The data set contains 7 point defects in crystals that contain germanium. For each, the maximum atomic spin moment and substitution energy were calculated with r2SCAN, using the unnamed code.

\begin{tabular}{lrrrr}
\hline
crystal & crystal structure & defect & max. spin moment of an atom (μB) & substitution energy (eV) \\
\hline
GeS2 & Fdd2 & In-doped, cell of 36 atoms & 0.1 & 0.7 \\
Sc2Ge2O7 & C2/m & In-doped, cell of 33 atoms & 0.6 & 3.6 \\
ZnGeN2 & Pna2\_1 & V-doped, cell of 32 atoms & 0.8 & -1.2 \\
ZnAg2GeSe4 & I-4 & Cl-doped, cell of 32 atoms & 0.2 & 0.1 \\
MnGaGe & P4/nmm & Sn-doped, cell of 24 atoms & 3.4 & 0.7 \\
GeO2 & P4\_2/mnm & N-doped, cell of 24 atoms & 0.7 & 4.4 \\
MgGeP2 & I-42d & Ag-doped, cell of 40 atoms & 0.1 & 2.2 \\
\hline
\end{tabular}

The substitution energy ranges from −1.2 eV for V-doped ZnGeN2 to 4.4 eV for N-doped GeO2. In this table, the maximum atomic spin moment and the substitution energy show no clear relation. The energies listed refer to neutral defects, for which atoms are exchanged with the pure elements.